Here you will find 7 point defects in crystals that contain chlorine together with their maximum atomic spin moment and maximum gap near the Fermi level. Every value comes from a WC calculation run in SIESTA. The geometries going into these calculations come from a prior relaxation with PBEsol.

```
crystal   crystal structure                                                             defect  max. spin moment of an atom (μB)  max. gap near the Fermi level (eV)
Li2BrCl                Imma                                          S-doped, cell of 32 atoms                              0.71                                4.38
LiCl                   R-3m  Pb-doped, +1% biaxial strain in the (111) plane, cell of 32 atoms                              0.48                                3.96
CsCl              rock salt                                         Te-doped, cell of 32 atoms                              0.84                                3.55
BaCl2                  Pnma                                                           6.25% Te                              0.70                                3.24
Mg3H2Cl4             I4/mmm                         Mg vacancy (6-fold site), cell of 35 atoms                              0.83                                1.80
RbKTiCl6              F-43m                                          V-doped, cell of 36 atoms                              0.99                                1.12
LuInAsCl                  –                                Cl vacancy, sheet, cell of 35 atoms                              0.23                                0.95
```

We see no clear connection between maximum atomic spin moment and maximum gap near the Fermi level across these crystals.